Table lists 19 films with (10-10) faces with ionisation energy and minimum direct gap, calculated with r2SCAN in VASP 6.6.1. Geometry from a prior relaxation with PBE.

| crystal | crystal structure | film | ionisation energy (eV) | minimum direct gap (eV) |
|---|---|---|---|---|
| YAl2N3(10-10) | P-3m1 | 13.4 Å | 2.24 | 0.6 |
| SiGe3(10-10) | P6_3mc | 13.9 Å, H-capped | 4.52 | 0.9 |
| PbS(10-10) | P6_3mc | 3.6 Å | 4.38 | 1.0 |
| CdTe(10-10) | wurtzite | 16.2 Å | 5.57 | 1.5 |
| CdSe(10-10) | wurtzite | 11.4 Å | 5.97 | 1.5 |
| MgS(10-10) | P6_3mc | 3.5 Å | 4.90 | 1.5 |
| Zn2SeS(10-10) | P6_3mc | 10.3 Å | 5.85 | 1.8 |
| BP(10-10) | wurtzite | 8.3 Å | 5.32 | 2.0 |
| Zn4S3O(10-10) | – | 13 Å, O at the surface | 5.80 | 2.1 |
| Si5PbC6(10-10) | P31m | 14.4 Å | 6.08 | 2.2 |
| Zn4SeS3(10-10) | – | 13 Å, Se at the surface | 5.82 | 2.2 |
| GaN(10-10) | wurtzite | 5.6 Å | 5.94 | 2.2 |
| Li3Al2GaO6(10-10) | P31m | 13.9 Å | 6.16 | 2.3 |
| AlP(10-10) | wurtzite | 6.7 Å | 6.01 | 2.5 |
| ZnS(10-10) | – | 13 Å, S at the surface | 6.28 | 2.7 |
| K2PtF6(10-10) | P-3m1 | 15.3 Å | 6.29 | 2.9 |
| MgTe(10-10) | wurtzite | 12.0 Å | 6.10 | 3.0 |
| SiC(10-10) | wurtzite | 10.7 Å, H-capped | 5.14 | 3.5 |
| LiCl(10-10) | wurtzite | 6.8 Å | 7.92 | 6.6 |

Of all entries, LiCl(10-10) has the largest minimum direct gap and YAl2N3(10-10) the smallest (6.6 eV and 0.6 eV). In most rows a larger minimum direct gap goes with a higher ionisation energy. Exception: SiC(10-10) has the larger minimum direct gap (3.5 eV vs 1.5 eV for CdSe(10-10)), but its ionisation energy is lower (5.14 eV vs 5.97 eV).